This table holds calculated defect formation energy and density of states near the Fermi level for 16 point defects in crystals that contain nickel. The calculations used PBEsol as implemented in Quantum ESPRESSO 7.5.

| crystal | crystal structure | defect | defect formation energy (eV) | DOS within 0.4 eV of the Fermi level (states/eV per atom) |
|---|---|---|---|---|
| CoNiSi4 | R-3m | Ni interstitial, cell of 25 atoms | 0.569 | 0.207 |
| SrHfNi2Sb2 | R3m | Sb-on-Hf antisite, cell of 24 atoms | 2.406 | 0.287 |
| Ni3PtSi4 | R3 | Pt-on-Si antisite (next to 6 Ni, 1 Pt and 6 Si), cell of 32 atoms | −1.814 | 0.325 |
| AlNi | CsCl type | Al-on-Ni antisite, cell of 32 atoms | 3.115 | 0.367 |
| Al4Ni3Pt | P4/mmm | Pt-on-Al antisite (13-fold site), cell of 32 atoms | 0.809 | 0.452 |
| Al2Ni | P-3m1 | Al vacancy, cell of 26 atoms | 1.374 | 0.466 |
| Ni2B | I4/mcm | B-on-Ni antisite, cell of 24 atoms | 1.006 | 0.514 |
| Al2CoNi | Pmma | Co-on-Ni antisite, cell of 32 atoms | 0.202 | 0.555 |
| NiAs | NiAs type | Ni vacancy, cell of 31 atoms | 0.130 | 0.562 |
| ZrHfAl2Ni2 | P-62m | Zr vacancy, cell of 35 atoms | 3.657 | 0.582 |
| HfCoNiSi2 | C2/m | Si vacancy (next to 1 Co, 3 Ni and 1 Si), cell of 29 atoms | 2.792 | 0.640 |
| LaNi2Si | R-3m | La vacancy, cell of 31 atoms | 3.660 | 0.696 |
| ZrZnNi4 | F-43m | Ni vacancy, cell of 23 atoms | 1.659 | 0.702 |
| Ni3Pt3Sb2 | P-4m2 | Sb vacancy (next to 4 Ni and 8 Pt), cell of 31 atoms | 0.521 | 0.724 |
| NiS2 | Pa-3 | Ni-on-S antisite, cell of 24 atoms | 0.701 | 0.738 |
| CoNi3Pd4 | R-3m | Ni-on-Co antisite, cell of 32 atoms | −0.153 | 1.392 |

The Ni interstitial in CoNiSi4 sits at the bottom in density of states near the Fermi level with 0.207 states/eV per atom. The Ni-on-Co antisite in CoNi3Pd4 sits at the top with 1.392 states/eV per atom. The defect formation energy and the density of states near the Fermi level show no consistent connection here.

Defect energies are for neutral defects and for atoms exchanged with the pure elements.